**Results for crystals of space group C2/m: volume per atom and density**

The volume per atom and density of 13 crystals of space group C2/m were computed at the PET-MAD-S 1.6 level with UPET 0.3.1. The table below collects the results. Mean atomic masses were taken from the formulas and did not come from the calculations.

<table>
<tr><th>crystal</th><th>volume per atom (Å³)</th><th>density (g/cm³)</th><th>mean atomic mass (u)</th></tr>
<tr><td>ZrTi2SnS8</td><td>21.919</td><td>3.5</td><td>46.85</td></tr>
<tr><td>GaInS3</td><td>21.857</td><td>4.3</td><td>56.14</td></tr>
<tr><td>YSc4AlN6</td><td>11.428</td><td>4.6</td><td>31.65</td></tr>
<tr><td>Ba2GePbF12</td><td>14.866</td><td>5.5</td><td>48.90</td></tr>
<tr><td>ZrTi4N5</td><td>10.107</td><td>5.8</td><td>35.27</td></tr>
<tr><td>Sc3AlIn2N6</td><td>11.236</td><td>5.9</td><td>39.63</td></tr>
<tr><td>Te</td><td>32.460</td><td>6.5</td><td>127.60</td></tr>
<tr><td>Pb7Se5S2</td><td>28.749</td><td>7.9</td><td>136.38</td></tr>
<tr><td>MoAs2</td><td>17.192</td><td>7.9</td><td>81.93</td></tr>
<tr><td>RuWSi4</td><td>13.207</td><td>8.3</td><td>66.21</td></tr>
<tr><td>Zr4HfNb2N7</td><td>11.725</td><td>8.4</td><td>59.09</td></tr>
<tr><td>Mo6C5</td><td>11.415</td><td>8.4</td><td>57.80</td></tr>
<tr><td>CuAu2Sn3</td><td>21.517</td><td>10.5</td><td>135.60</td></tr>
</table>

As a tendency, the density was higher for crystals with a higher mean atomic mass. One exception was Te: its mean atomic mass was higher than that of Mo6C5 (127.60 u against 57.80 u), yet its density was lower (6.5 g/cm³ against 8.4 g/cm³).

Although its atoms were heavier, Te was the less dense of the two because they took up more room, with a volume per atom of 32.460 Å³ against 11.415 Å³ for Mo6C5. The comparison of GaInS3 with ZrTi4N5 gave another exception. GaInS3 had the higher mean atomic mass, at 56.14 u against 35.27 u, and yet its density was lower, at 4.3 g/cm³ against 5.8 g/cm³. The lower density of GaInS3 compared with ZrTi4N5, despite its heavier atoms, came from its larger volume per atom: 21.857 Å³ against 10.107 Å³. The 3 crystals that contain sulfur had a mean density of 5.2 g/cm³, the others one of 7.2 g/cm³.